Calculated mean nearest-neighbour distances of crystals that contain zinc

Calculations with MACE-MPA-0 in MACE give the mean nearest-neighbour distances of the 18 crystals that contain zinc listed here. The column for mean atomic mass is derived from the formula rather than from the calculations.

| crystal | structure | mean nearest-neighbour distance (Å) | mean atomic mass (u) |
|---|---|---|---|
| HfTaZnRe | F-43m | 2.7899 | 152.76 |
| LiLa2ZnTl2 | P-6m2 | 3.0423 | 126.48 |
| Zn2Ag | P6_3/mmc | 2.6534 | 79.54 |
| Zn3CdSe4 | P-43m | 2.5235 | 78.05 |
| ZnAu2O4 | I4_1/amd | 2.0170 | 74.76 |
| Zn4As2Se | P-6m2 | 2.4138 | 70.05 |
| LiZnSb | P4/nmm | 2.8312 | 64.69 |
| Zn3Se2S | P-3m1 | 2.6240 | 64.36 |
| Zn3AsP | Pmm2 | 2.5009 | 60.41 |
| Ta2ZnCdO7 | Imma | 2.0409 | 59.24 |
| TiZnNiCu | P4mm | 2.5420 | 58.87 |
| SrZnOsO4 | I4mm | 2.0192 | 58.18 |
| ZnCdO2 | Pmmn | 2.1849 | 52.45 |
| Sc6ZnInC2 | P4/mmm | 2.4361 | 47.40 |
| MgZn3S4 | Pm | 2.3672 | 43.59 |
| ZnMoO4 | P2/c | 1.8929 | 37.55 |
| Mg3Zn5O8 | Amm2 | 1.9685 | 32.99 |
| Mg2ZnO3 | Immm | 2.1244 | 27.00 |

Among these crystals, the mean nearest-neighbour distance is largest for LiLa2ZnTl2 and smallest for ZnMoO4, at 3.0423 Å and 1.8929 Å respectively. As a rule, the crystals with the larger mean nearest-neighbour distance are also those whose mean atomic mass is higher. Sc6ZnInC2 and ZnAu2O4 go against this tendency. The mean nearest-neighbour distance of Sc6ZnInC2 is larger (2.4361 Å against 2.0170 Å), while its mean atomic mass is lower: 47.40 u against 74.76 u. For HfTaZnRe the mean nearest-neighbour distance is 2.7899 Å and for LiZnSb it is 2.8312 Å, almost the same. Their mean atomic mass, at 152.76 u and 64.69 u, is clearly different.